Here are 9 crystals that contain beryllium. For each I give the effective electron mass, effective hole mass and refractive index at 193 nm as I calculated them at the r2SCAN level with VASP 6.6.1.

| crystal | electron mass (mₑ) | hole mass (mₑ) | refractive index at 193 nm |
|---|---|---|---|
| BeS (P4_2/mnm) | 0.5 | 0.63 | 3.98 |
| Be8S7O (Imm2) | 0.6 | 0.77 | 3.59 |
| Zn3Be2TeS4 (R3m) | 0.2 | 0.37 | 2.96 |
| Be4SO3 (Imma) | 0.5 | 0.82 | 2.35 |
| BeO (P4_2/mnm) | 0.6 | 1.24 | 1.80 |
| Mg3BeGe4P8 (C2) | 0.3 | 0.32 | 1.76 |
| MgBe3Ge4P8 (C2) | 0.6 | 0.31 | 1.73 |
| ZnBeSi2As4 (I-42m) | 0.2 | 0.21 | 1.61 |
| ZnBeSn2As4 (I-42m) | 0.1 | 0.11 | 1.23 |

There is a loose tendency for crystals with a higher refractive index at 193 nm to have a larger effective hole mass too. An exception I noticed is BeS: its refractive index at 193 nm of 3.98 is above the 1.80 of BeO, but its effective hole mass, 0.63 mₑ, is smaller than the 1.24 mₑ I get for BeO. Of all the crystals here, BeS has the highest refractive index at 193 nm, 3.98, and ZnBeSn2As4 the lowest refractive index at 193 nm, 1.23. For the 4 crystals that contain sulfur I get a mean refractive index at 193 nm of 3.22, against 1.63 for all the others.